We calculate the electron affinity and ionisation energy of 15 sheets that contain gallium with LDA in GPAW and collect the values in the table below. A relaxation with PBE+D3(BJ) provides the crystal structures used here.

```
crystal	form	electron affinity (eV)	ionisation energy (eV)
GaS	4 layers	4.29	5.902
GaInSe2	single layer	4.32	5.823
Li3AlGa2S6	3 layers	4.87	6.787
GaAgBr4	single layer	4.97	6.254
Ga2TeSe	4 layers	4.11	4.712
AlGaCl6	2 layers	4.40	8.012
AlGaIn2Se6	single layer	4.58	5.619
LiGaCl4	2 layers	4.90	7.942
GaTe	parallel, Te over Te	4.27	5.277
GaInS2	2 layers	4.93	6.285
GaSe	4 layers	4.47	5.400
GaInSeS	turned 180°, Se over a hollow	4.92	5.845
Ga5InTe6	2 layers	3.77	4.911
Ga2SeS	2 layers	3.93	5.550
GaIn3Se4	2 layers	4.66	5.592
```

In most pairs of crystals, the one with the larger electron affinity also has the higher ionisation energy. GaInSeS and AlGaCl6 go against this tendency: GaInSeS has the larger electron affinity (4.92 eV against 4.40 eV), yet its ionisation energy is lower (5.845 eV against 8.012 eV). A further counterexample comes from GaIn3Se4 and GaS. The electron affinity of GaIn3Se4 (4.66 eV) exceeds that of GaS (4.29 eV), yet GaIn3Se4 has an ionisation energy of 5.592 eV, which is lower than the 5.902 eV of GaS. Nearly equal electron affinities, 4.90 eV for LiGaCl4 and 4.92 eV for GaInSeS, come with ionisation energies that differ clearly, 7.942 eV and 5.845 eV.